We consider 10 crystals of space group P4/mmm. Their volume per atom and density, given in the table, are results of PBEsol calculations carried out in GPAW. It should be kept in mind that the mean atomic mass follows from the formula alone and is not a computed result.

```
crystal	volume per atom (Å³)	density (g/cm³)	mean atomic mass (u)
SrCaTi2O6	11.63	4.56	31.9
KCu4O3	13.29	5.33	42.7
TaHO2	14.14	6.28	53.5
TaNbAl6	15.66	5.78	54.5
VWSi4	13.01	7.38	57.9
Sr2AsH	25.51	4.09	62.8
Ba2TaBiO6	15.68	8.05	76.1
Ti2Ru3Mo	14.22	9.63	82.5
ZnPbSe2	23.74	7.53	107.6
Rb2AgSbI6	41.71	4.63	116.2
```

The largest volume per atom in the table belongs to Rb2AgSbI6 (41.71 Å³), the smallest to SrCaTi2O6 (11.63 Å³). A higher mean atomic mass is generally accompanied by a larger volume per atom in this table. The tendency does not hold in every case. Compare VWSi4 and TaHO2: the former has the higher mean atomic mass (57.9 u against 53.5 u), but its volume per atom is smaller (13.01 Å³ against 14.14 Å³).